The table lists 7 films with (11-20) faces. For each one it gives the ionisation energy, electron affinity and band gap. All values were calculated with r2SCAN+D4 in the unnamed code. Before these calculations, the structures were relaxed with a different method, r2SCAN.

```
crystal,crystal structure,film,ionisation energy (eV),electron affinity (eV),band gap (eV)
GaInBiAs(11-20),R3m,6.6 Å,4.672,4.3,0.40
GaInAs2(11-20),R3m,12.5 Å,5.117,4.0,1.07
MgS2(11-20),R-3m,10.0 Å,5.188,3.8,1.41
HgZnTe2(11-20),R3m,11.1 Å,5.250,4.0,1.21
ZnHgTeSe(11-20),P3m1,4.3 Å,5.798,3.4,2.41
Be4CdSe2S3(11-20),R3m,3.6 Å,6.614,3.0,3.63
CaSb2O6(11-20),P-31m,10.6 Å,7.490,5.0,2.51
```

As a rule, a larger band gap comes with a higher ionisation energy. There may be exceptions. Compare MgS2(11-20) (band gap 1.41 eV, ionisation energy 5.188 eV) with HgZnTe2(11-20) (band gap 1.21 eV, ionisation energy 5.250 eV). MgS2(11-20) has the larger band gap, yet the lower ionisation energy. GaInBiAs(11-20) has the smallest band gap of all entries. Be4CdSe2S3(11-20) has the largest band gap.